# Maximum shift of a host atom, outward shift of the neighbours and defect formation energy across point defects in crystals that contain germanium

The table below collects the maximum shift of a host atom, outward shift of the neighbours and defect formation energy for 18 point defects in crystals that contain germanium, computed with PET-OMat-S in UPET.

| crystal | crystal structure | defect | max. shift of a host atom (Å) | mean outward shift of neighbours (Å) | defect formation energy (eV) |
|---|---|---|---|---|---|
| GeBi2Te4 | – | Bi-on-Ge antisite, sheet, cell of 28 atoms | 0.4 | 0.178 | -0.23 |
| Ge9Sn | R3m | Ge vacancy (site 2 of 9), cell of 29 atoms | 2.1 | -0.533 | 1.44 |
| Si7Ge | C2/m | Ge-on-Si antisite (site 1 of 7), cell of 32 atoms | 0.0 | 0.034 | 0.06 |
| HfNiGe | half-Heusler | Ge vacancy, cell of 23 atoms | 0.1 | 0.052 | 4.16 |
| LaMn2Ge2 | I4/mmm | La vacancy, cell of 24 atoms | 0.0 | -0.006 | 3.77 |
| SiGeO4 | I-4 | Si vacancy, cell of 29 atoms | 0.9 | -0.197 | 12.11 |
| Ge2SiN4 | Imma | Ge-on-Si antisite, cell of 28 atoms | 0.1 | 0.070 | 2.53 |
| MgZnGe2O6 | Pmc2_1 | Mg vacancy, cell of 39 atoms | 0.1 | 0.102 | 8.10 |
| MnAlGe | P4/nmm | Mn vacancy, cell of 23 atoms | 0.1 | -0.044 | 1.04 |
| Ca2Ge | antifluorite | Ge vacancy, cell of 47 atoms | 0.1 | 0.081 | 2.60 |
| SiGe4 | C2/m | Si vacancy, cell of 29 atoms | 0.5 | -0.304 | 2.65 |
| Si7Ge8Sn | Cm | Si vacancy (site 5 of 7), cell of 31 atoms | 0.3 | -0.147 | 2.55 |
| Ru4Si3Ge | R3 | Ru vacancy (next to 1 Ge, 6 Ru and 6 Si), cell of 31 atoms | 0.2 | -0.058 | 1.33 |
| Si3Ge | Cm | Si vacancy (site 4 of 9), cell of 23 atoms | 0.3 | -0.118 | 2.58 |
| Si4Ge5Sn3 | P3m1 | Sn vacancy (next to 3 Ge and 1 Si), cell of 35 atoms | 2.6 | -0.745 | 0.58 |
| SiGe5N8 | Pm | Ge vacancy (site 2 of 5), cell of 27 atoms | 0.1 | 0.021 | 8.86 |
| NaAlGe | P4/nmm | Na vacancy, cell of 23 atoms | 0.1 | -0.048 | 0.85 |
| Si6Ge7Sn | R3 | Sn-on-Si antisite (site 1 of 2), cell of 28 atoms | 0.2 | 0.179 | 0.27 |

Knowing the outward shift of the neighbours of one of these crystals wouldn't let us guess its defect formation energy with any confidence. If we look down the defect formation energy column, the Si vacancy in SiGeO4 has the highest defect formation energy, 12.11 eV, while the Bi-on-Ge antisite in GeBi2Te4 has the lowest defect formation energy, -0.23 eV.

Here we treat the defects as neutral, and the energies assume atoms are exchanged with the pure elements.